## Calculated formation energy and net spin moment per atom outside the frozen 4f shells for crystals that contain iron

For 10 crystals that contain iron, the formation energy and net spin moment per atom outside the frozen 4f shells were calculated with PBE using VASP 6.6.1, and the results are collected in the table below.

```
crystal      structure  formation energy (eV/atom)  net moment per atom, without frozen 4f (μB)
ErFe5Sn           Pnma                      -0.107                                         1.42
DyFe3B            Imma                      -0.149                                         0.98
Er4Fe5Co3        P-6m2                      -0.156                                         0.98
SmCr4Ga6Fe2       Immm                      -0.112                                         0.37
HoFe6Co6C6        R-3m                       0.017                                         0.29
PrErFe2Ge4        Immm                      -0.509                                         0.17
Dy10Ga3Fe     P6_3/mmc                      -0.293                                         0.00
Tb3Fe4Sn4         Fmm2                      -0.241                                         0.00
Tb2Zn3Fe2Sb       Cmcm                      -0.262                                         0.00
Sm2Fe6Si3         Amm2                      -0.336                                         0.00
```

Crystals with a higher formation energy tend, on the whole, to have a larger net spin moment per atom outside the frozen 4f shells as well. An exception is HoFe6Co6C6 compared with DyFe3B: although the formation energy of HoFe6Co6C6 is higher (0.017 eV/atom against -0.149 eV/atom), its net spin moment per atom outside the frozen 4f shells is smaller (0.29 μB against 0.98 μB). In terms of formation energy, HoFe6Co6C6 (0.017 eV/atom) and PrErFe2Ge4 (-0.509 eV/atom) mark the two ends of the range.